Using PBEsol in the unnamed code, we calculated the distance to the site's neighbours and change in volume per atom of 15 point defects in crystals that contain phosphorus, which the table below summarizes.

\begin{tabular}{lrrrr}
\hline
crystal & crystal structure & defect & mean distance to neighbours (Å) & change in volume (\%) \\
\hline
MoP2 & Cmc2\_1 & Au-doped, cell of 36 atoms & 2.58 & 1.596 \\
Ga3AsP2 & Cmc2\_1 & Si-doped, cell of 24 atoms & 2.32 & -0.473 \\
Ga4In2As3P3 & P1 & Zn-doped, cell of 36 atoms & 2.41 & -1.536 \\
InP & wurtzite & Ir-doped, cell of 36 atoms & 2.27 & -1.639 \\
MnNiP & P-62m & 16.7\% Cu & 2.28 & 0.447 \\
Ga2AsP & P-4m2 & 5\% Hg & 2.53 & 0.795 \\
Cu2AgPS4 & I-42m & Mn-doped, cell of 32 atoms & 2.28 & 0.695 \\
B3Sb2P & P3m1 & S-doped, +1\% biaxial strain in the (0001) plane, cell of 24 atoms & 2.04 & -2.356 \\
AlIn3P4 & P-42m & 6.25\% Se, −2.4\% biaxial strain in the (001) plane & 2.65 & 1.134 \\
Ca3Zn2Cu2P4 & P-3m1 & Si-doped, cell of 33 atoms & 2.32 & 0.920 \\
Al2InP3 & P3m1 & Cd-doped, −2.4\% biaxial strain in the (0001) plane, cell of 24 atoms & 2.48 & 0.487 \\
Ta2NbP3 & Amm2 & Ti-doped, cell of 30 atoms & 2.50 & -0.133 \\
CaZnNiP2 & I-4m2 & Ag-doped, cell of 25 atoms & 2.57 & 3.953 \\
AlGa2SbP2 & Imm2 & Ge-doped, −2.25\% biaxial strain in the (001) plane, cell of 30 atoms & 2.51 & 0.506 \\
CdP2 & Pna2\_1 & Hg-doped, cell of 24 atoms & 2.56 & -0.133 \\
\hline
\end{tabular}

A larger distance to the site's neighbours is, in most cases, accompanied by a larger change in volume per atom. Hg-doped CdP2 departs from this trend. Its distance to the site's neighbours is larger than that of Si-doped Ca3Zn2Cu2P4 (2.56 Å against 2.32 Å), yet its change in volume per atom is smaller (-0.133 % against 0.920 %). The 3 crystals that contain aluminium have a mean distance to the site's neighbours of 2.55 Å, compared with 2.39 Å for the others.